**Crystals that contain calcium: band gaps**

This table contains calculated values of the band gaps for 10 crystals that contain calcium. The calculations were made with G0W0@PBEsol in VASP. All structures had been relaxed with PBEsol before the values were calculated. Unlike the other values, the mean atomic mass is obtained from the formula alone.

| crystal | structure | mean atomic mass (u) | band gap (eV) |
|---|---|---|---|
| Ca2ZnAs2 | I4/mmm | 59.08 | 0.825 |
| Ca2BiCl | P3m1 | 81.15 | 1.481 |
| Ca2ZnN2 | I4/mmm | 34.71 | 1.589 |
| CaZnCdSe3 | P3m1 | 75.80 | 1.739 |
| Ca2TeSe | P4/mmm | 71.68 | 2.975 |
| Na3CaYTe4 | P-43m | 78.71 | 3.536 |
| Ca2ZrTiO6 | P4mm | 31.52 | 5.051 |
| CaMg3O4 | Pm-3m | 22.12 | 5.815 |
| CaSO4 | F-43m | 22.69 | 8.126 |
| CaClF | P4/nmm | 31.51 | 8.905 |

A tendency is seen for the band gap to be smaller in crystals whose mean atomic mass is higher. Na3CaYTe4 does not follow this tendency. Compared with Ca2ZnAs2, it has the higher mean atomic mass (78.71 u against 59.08 u), but the larger band gap (3.536 eV against 0.825 eV). A further exception is found for Ca2TeSe and Ca2ZnN2: the mean atomic mass of Ca2TeSe is higher (71.68 u against 34.71 u), yet its band gap is larger than that of Ca2ZnN2 (2.975 eV against 1.589 eV).